## Mean nearest-neighbour distance and band gap in sheets that contain selenium

Below are mean nearest-neighbour distance and band gap for 11 sheets that contain selenium. All values come from PBEsol+D3(BJ) calculations run in SIESTA.

| crystal | form | mean nearest-neighbour distance (Å) | band gap (eV) |
|---|---|---|---|
| BiSbSe3 | 2 layers | 2.863 | 0.38 |
| HgPbTeSe | 2 layers | 2.796 | 0.39 |
| SiGeSn2Se4S4 | single layer | 2.456 | 0.40 |
| Sb2As2Te5Se | 2 layers | 2.864 | 0.41 |
| SnSe2 | 2 layers | 2.728 | 0.57 |
| SnSeS | single layer | 2.626 | 0.89 |
| Bi6TeSe3S5 | single layer | 2.838 | 1.06 |
| In4TeSe2S | 2 layers | 2.633 | 1.09 |
| Bi2TeSeS | single layer | 2.883 | 1.13 |
| Bi2Te2Se | single layer | 3.003 | 1.20 |
| GaSe | turned 180°, Se over Se | 2.447 | 1.87 |

No crystal in the table exceeds the band gap of GaSe, 1.87 eV, and none falls below that of BiSbSe3, 0.38 eV. The table shows no clear relation between mean nearest-neighbour distance and band gap. The mean nearest-neighbour distance hardly separates SiGeSn2Se4S4 (2.456 Å) from GaSe (2.447 Å), while the band gap does, with 0.40 eV against 1.87 eV.